For 12 point defects in crystals that contain platinum, we calculated the change in volume per atom and distance to the site's neighbours. The calculations used SevenNet-l3i5 and were carried out in SevenNet 0.13.0.

```
crystal   crystal structure                                              defect  change in volume (%)  mean distance to neighbours (Å)
FeCoNiPt               P2/m                                            12.5% Zn                   0.3                             2.65
Cs2PtI6               Fm-3m                                            12.5% Ba                  −2.6                             3.94
Fe2CoPt               P-6m2                                              25% Al                   1.7                             2.63
CaScPt4               F-43m                          Na-doped, cell of 24 atoms                  −0.2                             3.11
NiCu6Pt              P4/mmm                          Ga-doped, cell of 32 atoms                   0.6                             2.59
FeNi5Pt2             P4/mmm                                              20% Pd                   5.2                             2.67
Pt2Rh             CdI2 type  11.1% Pd, +1.5% biaxial strain in the (0001) plane                   0.0                             2.80
PtIr7                  Cmmm                          Co-doped, cell of 32 atoms                  −0.9                             2.71
Fe2PdPt                Cmmm                                              25% Au                   0.6                             2.77
Ni3PtSi4                 Pm                          Ag-doped, cell of 32 atoms                   2.6                             2.64
Pt2Si                  P31m                          Au-doped, cell of 27 atoms                   0.3                             2.87
PdPtSi                I-4m2                          Al-doped, cell of 24 atoms                   0.6                             2.54
```

Of all the crystals here, Cs2PtI6 with 12.5% Ba has the largest distance to the site's neighbours, at 3.94 Å. Al-doped PdPtSi has the smallest, at 2.54 Å. In most cases, the crystals with the larger change in volume per atom show the smaller distance to the site's neighbours. FeNi5Pt2 with 20% Pd and Ga-doped NiCu6Pt go against this tendency. FeNi5Pt2 with 20% Pd has the larger change in volume per atom, 5.2 % against 0.6 %. Yet its distance to the site's neighbours is larger, 2.67 Å against 2.59 Å. The tendency also breaks down for Ag-doped Ni3PtSi4 and Al-doped PdPtSi. With 2.6 %, Ag-doped Ni3PtSi4 has a larger change in volume per atom than Al-doped PdPtSi, which has 0.6 %. Even so, the distance to the site's neighbours of Ag-doped Ni3PtSi4 is larger, at 2.64 Å versus 2.54 Å.